## Films that contain silicon compared by ionisation energy, electron affinity, surface energy and mean nearest-neighbour distance

Below are the ionisation energy, electron affinity, surface energy and mean nearest-neighbour distance of 8 films that contain silicon. Each value was computed with r2SCAN in the unnamed plane-wave code.

| crystal | crystal structure | film | ionisation energy (eV) | electron affinity (eV) | surface energy (J/m²) | mean nearest-neighbour distance (Å) |
|---|---|---|---|---|---|---|
| ThSiO4(110) | I4_1/amd | 5.0 Å | 7.1 | 2.7 | 1.24 | 1.7530 |
| BaSrSi4(110) | C222_1 | 13.3 Å | 3.4 | 3.3 | 0.89 | 2.6459 |
| TiSiO4(100) | Cmmm | 15.7 Å | 7.8 | 6.5 | 0.91 | 1.7882 |
| Si2Ge3C(100) | Imm2 | 3.6 Å | 5.2 | 4.2 | 0.90 | 1.9935 |
| Cu2SiSe3(010) | Cc | 17.4 Å | 5.2 | 4.7 | 0.39 | 2.3079 |
| SiGeO4(100) | Cmmm | 15.3 Å | 8.3 | 4.7 | 1.38 | 1.7753 |
| Si3Ge3Sn2C2(11-20) | R3m | 3.7 Å | 4.6 | 4.5 | 0.53 | 2.0935 |
| Sr3SiO(100) | Pnma | 14.1 Å | 1.8 | 1.6 | 0.64 | 2.6437 |

The electron affinity is largest for TiSiO4(100) (6.5 eV) and smallest for Sr3SiO(100) (1.6 eV). In most of the table, where the ionisation energy is higher, the electron affinity is larger as well. The tendency does not hold for ThSiO4(110) and Si3Ge3Sn2C2(11-20). The ionisation energy of ThSiO4(110), 7.1 eV, is higher than that of Si3Ge3Sn2C2(11-20), 4.6 eV, but its electron affinity, 2.7 eV, is smaller than the 4.5 eV of Si3Ge3Sn2C2(11-20).